In the table below are the volume per atom, maximum atomic spin moment and formation energy of 10 crystals of three elements. These values were not taken from elsewhere but calculated by us with PBE in VASP.

```json
[
  {"crystal": "CsZnFe12", "structure": "Fm-3c", "volume per atom (Å³)": 14.55, "max. spin moment of an atom (μB)": 2.6, "formation energy (eV/atom)": 0.470},
  {"crystal": "Hf2V3In4", "structure": "P6_3/mcm", "volume per atom (Å³)": 19.83, "max. spin moment of an atom (μB)": 2.1, "formation energy (eV/atom)": 0.130},
  {"crystal": "Mn2BiCl", "structure": "P-6m2", "volume per atom (Å³)": 23.77, "max. spin moment of an atom (μB)": 4.1, "formation energy (eV/atom)": 0.115},
  {"crystal": "NdFe3B4", "structure": "Pm", "volume per atom (Å³)": 10.49, "max. spin moment of an atom (μB)": 2.8, "formation energy (eV/atom)": -0.205},
  {"crystal": "YCoNi2", "structure": "R3m", "volume per atom (Å³)": 14.36, "max. spin moment of an atom (μB)": 1.3, "formation energy (eV/atom)": -0.310},
  {"crystal": "Y2Ga10Fe", "structure": "I4/mmm", "volume per atom (Å³)": 19.08, "max. spin moment of an atom (μB)": 0.9, "formation energy (eV/atom)": -0.318},
  {"crystal": "Zr18Co5Sn4", "structure": "Pm", "volume per atom (Å³)": 20.68, "max. spin moment of an atom (μB)": 0.0, "formation energy (eV/atom)": -0.367},
  {"crystal": "Mn3AlPt12", "structure": "P-6m2", "volume per atom (Å³)": 15.10, "max. spin moment of an atom (μB)": 3.8, "formation energy (eV/atom)": -0.393},
  {"crystal": "Lu3AlNi8", "structure": "P6_3/mmc", "volume per atom (Å³)": 14.19, "max. spin moment of an atom (μB)": 0.0, "formation energy (eV/atom)": -0.519},
  {"crystal": "NdGaO3", "structure": "cubic perovskite", "volume per atom (Å³)": 11.67, "max. spin moment of an atom (μB)": 2.9, "formation energy (eV/atom)": -2.461}
]
```

As far as this table shows, the formation energy and the maximum atomic spin moment vary independently of each other.